Density of states near the Fermi level and mean nearest-neighbour distance of single layers that contain carbon

Given below: density of states near the Fermi level and mean nearest-neighbour distance of 9 single layers that contain carbon. All values were calculated with PBEsol, using Quantum ESPRESSO.

```
crystal  DOS within 0.2 eV of the Fermi level (states/eV per atom)  mean nearest-neighbour distance (Å)
LiC12                                                        0.168                               1.4990
AgC12                                                        0.079                               1.5605
FeRuSeC                                                      0.839                               2.1012
FeRuCS                                                       0.910                               2.0497
Ge2PbC3                                                      0.172                               1.9471
FeRuTeC                                                      0.798                               2.1660
V2CO2                                                        0.322                               1.9572
AuC12                                                        0.097                               1.5648
Nb2CO2                                                       0.199                               2.1023
```

Density of states near the Fermi level: maximum 0.910 states/eV per atom (FeRuCS), minimum 0.079 states/eV per atom (AgC12). In most cases, the crystal with the larger mean nearest-neighbour distance also has the higher density of states near the Fermi level. An exception: the mean nearest-neighbour distance of FeRuTeC is larger than that of FeRuCS (2.1660 Å against 2.0497 Å), but its density of states near the Fermi level is lower (0.798 states/eV per atom against 0.910 states/eV per atom). Average density of states near the Fermi level of the 3 crystals that contain iron: 0.849 states/eV per atom. Of the others: 0.173 states/eV per atom. Similar mean nearest-neighbour distance, different density of states near the Fermi level: FeRuSeC has 2.1012 Å and 0.839 states/eV per atom, Nb2CO2 has 2.1023 Å and 0.199 states/eV per atom.